This entry records minimum direct gaps of 10 crystals of two elements. The values were calculated with HSE03, using the unnamed code. Before these calculations, the structures had been relaxed with r2SCAN. The mean atomic mass was derived from the formula alone.

<table>
<tr><th>crystal</th><th>minimum direct gap (eV)</th><th>mean atomic mass (u)</th></tr>
<tr><td>SnO2 (P6_422)</td><td>3.542</td><td>50.24</td></tr>
<tr><td>SiO2 (P6_422)</td><td>7.423</td><td>20.03</td></tr>
<tr><td>SnC (zinc blende)</td><td>1.384</td><td>65.36</td></tr>
<tr><td>TiO2 (P6_422)</td><td>4.913</td><td>26.62</td></tr>
<tr><td>SnC (wurtzite)</td><td>1.584</td><td>65.36</td></tr>
<tr><td>SiC2 (P3m1)</td><td>3.949</td><td>17.37</td></tr>
<tr><td>GeO2 (P6_422)</td><td>5.081</td><td>34.88</td></tr>
<tr><td>SnC (P6_3mc)</td><td>1.453</td><td>65.36</td></tr>
<tr><td>TeO3 (R-3c)</td><td>2.715</td><td>43.90</td></tr>
<tr><td>SnC (P3m1)</td><td>1.461</td><td>65.36</td></tr>
</table>

Where the mean atomic mass was higher, the minimum direct gap was mostly smaller. Against this tendency, GeO2 had a higher mean atomic mass than SiC2 (34.88 u and 17.37 u) but a larger minimum direct gap (5.081 eV and 3.949 eV). Going down the group in SiO2 7.423 eV, GeO2 5.081 eV, SnO2 3.542 eV, the minimum direct gap decreased at every step.